Calculations with VASP at the PBE level furnish the minimum direct gap, electron affinity and ionisation energy of the 11 single layers collected in the following table.

| crystal | minimum direct gap (eV) | electron affinity (eV) | ionisation energy (eV) |
|---|---|---|---|
| TiO2 | 2.9 | 5.6 | 8.30 |
| BiCl3 | 3.4 | 4.4 | 7.81 |
| ScBiS3 | 2.1 | 4.4 | 6.54 |
| InI3 | 1.9 | 4.6 | 6.44 |
| GeBiSbS4 | 1.2 | 4.9 | 5.90 |
| Sn2BrN | 0.8 | 4.7 | 5.42 |
| AlP | 2.6 | 3.0 | 5.35 |
| As | 0.9 | 3.8 | 4.63 |
| CaZnH4O4 | 2.9 | 1.5 | 4.36 |
| CaHgH4O4 | 1.9 | 2.5 | 4.36 |
| ZnH2O2 | 2.3 | 1.7 | 3.97 |

Of the crystals in the table, BiCl3 has the largest minimum direct gap, at 3.4 eV, and Sn2BrN the smallest, at 0.8 eV. As far as these crystals are concerned, the minimum direct gap and the electron affinity seem to vary independently.